**Results for crystals of two elements: volume per atom and maximum atomic spin moment**

This table covers 17 crystals of two elements. Their volume per atom and maximum atomic spin moment come from PBEsol calculations run in VASP 6.6.1. The mean atomic mass is not a calculated result but follows from the formula.

```
crystal,structure,mean atomic mass (u),volume per atom (Å³),max. spin moment of an atom (μB)
GdPd,Cmcm,131.84,22.062,6.8
NdCd,CsCl type,128.32,27.549,3.3
Ta7Fe6,R-3m,123.21,14.136,1.2
GdAs,P6_3/mmc,116.09,30.253,6.8
CoRu,WC type,80.00,11.853,0.9
MnSe2,Pnma,70.96,18.668,2.4
DyMg2,P6_3/mmc,70.37,25.318,4.6
Ni3Cu4,I4/mmm,61.47,10.881,0.4
Mn3Ge,P6_3/mmc,59.36,11.498,1.5
Co3Ni,P4/mmm,58.87,10.360,1.6
FeCo7,P-6m2,58.55,10.431,2.4
FeCo3,P-3m1,58.16,10.525,2.2
FeCo2,CdI2 type,57.90,10.656,2.3
FeNi2,CdI2 type,57.74,10.623,2.4
Al2Fe5,R-3m,47.60,11.573,2.3
Ni4O5,Cmcm,34.97,8.581,0.5
VBe12,I4/mmm,12.24,8.207,0.3
```

GdAs has the largest volume per atom, 30.253 Å³, while VBe12 has the smallest, 8.207 Å³. In most pairs, the crystal with the larger volume per atom also has the higher mean atomic mass.

The tendency fails for Al2Fe5 and Co3Ni. Although Al2Fe5 has the larger volume per atom, 11.573 Å³ against 10.360 Å³, its mean atomic mass of 47.60 u is lower than the 58.87 u of Co3Ni. The comparison of GdAs with GdPd gives one more exception. Although GdAs has the larger volume per atom (30.253 Å³ against 22.062 Å³), its mean atomic mass is lower than that of GdPd (116.09 u against 131.84 u). The 4 crystals that contain nickel have a mean volume per atom of 10.111 Å³, the others one of 16.364 Å³.